Here I collect 9 crystals that contain rubidium together with their bulk modulus, elastic constant C11, longitudinal speed of sound and elastic constant C44. All values come from my own MACE-MPA-0 calculations in MACE.

```
crystal           structure  bulk modulus (GPa)  C11 (GPa)  longitudinal speed of sound (km/s)  C44 (GPa)
RbLiSO4                P6_3                  35       54.8                                 4.6       21.3
RbLiBi2O6                R3                  58      113.2                                 4.0       39.1
RbScPBr                 R3m                  37       58.7                                 4.1       16.4
RbMg4As2P            P4/mmm                  24       66.8                                 3.8        7.3
RbNbO3     cubic perovskite                 161      325.4                                 7.5       96.5
RbHf2GaO6            P4/mmm                 139      278.6                                 5.9       51.9
RbHf2InO6            P4/mmm                 126      249.4                                 5.5       45.4
RbHf2AlO6            P4/mmm                 146      313.9                                 6.3       53.9
Rb2PtH4              I4/mmm                  20       27.7                                 2.7        8.0
```

As a rough rule, the higher the longitudinal speed of sound, the higher the elastic constant C44, with some exceptions. I would point to RbLiSO4 and RbLiBi2O6 as a case that goes against this. Although RbLiSO4 has the higher longitudinal speed of sound (4.6 km/s, compared with 4.0 km/s), its elastic constant C44 (21.3 GPa) is lower than that of RbLiBi2O6 (39.1 GPa). Consider RbHf2AlO6 6.3 km/s, RbHf2GaO6 5.9 km/s, RbHf2InO6 5.5 km/s. Each step replaces an element by the next one down the same group, and each step lowers the longitudinal speed of sound. Of the crystals in the table, RbNbO3 has the highest longitudinal speed of sound (7.5 km/s) and Rb2PtH4 the lowest (2.7 km/s).